**Results for films with (001) faces: ionisation energy, surface energy, band gap and mean nearest-neighbour distance**

This table gives the ionisation energy, surface energy, band gap and mean nearest-neighbour distance of 10 films with (001) faces. The values are results of calculations with PBEsol in VASP 6.6.1.

```
crystal        crystal structure    film  ionisation energy (eV)  surface energy (J/m²)  band gap (eV)  mean nearest-neighbour distance (Å)
CaTiO3(001)                 Pnma   5.3 Å                    6.06                  0.990            3.0                               1.9331
HfMoN2O2(001)               C2/m  13.0 Å                    7.05                  0.641            1.3                               1.8770
PdPtSe4(001)              P2_1/c  11.8 Å                    4.66                  0.628            0.2                               2.3861
ZrO2(001)               P4_2/mnm   4.9 Å                    4.69                  2.174            2.5                               2.0021
PbGeO3(001)                 C2/m   6.7 Å                    5.83                  0.333            1.9                               1.9539
PbTe(001)              rock salt  12.9 Å                    4.61                  0.219            1.0                               3.0580
ZnO(001)               rock salt  12.8 Å                    5.18                  0.756            0.8                               2.1266
RuSe2(001)                  Pa-3  11.9 Å                    5.02                  1.187            0.5                               2.4050
LiAlO2(001)             P4_12_12  11.0 Å                    6.34                  1.709            3.8                               1.7716
KBrO4(001)                I4_1/a   6.5 Å                    7.60                  0.110            3.4                               1.8316
```

The band gap spans a range from 0.2 eV for PdPtSe4(001) to 3.8 eV for LiAlO2(001). An inverse trend is visible. Crystals with a larger band gap mostly show a smaller mean nearest-neighbour distance. Not every pair follows this. ZrO2(001) has a band gap of 2.5 eV, and HfMoN2O2(001) one of 1.3 eV. The mean nearest-neighbour distance of ZrO2(001) is larger, however, at 2.0021 Å compared with 1.8770 Å.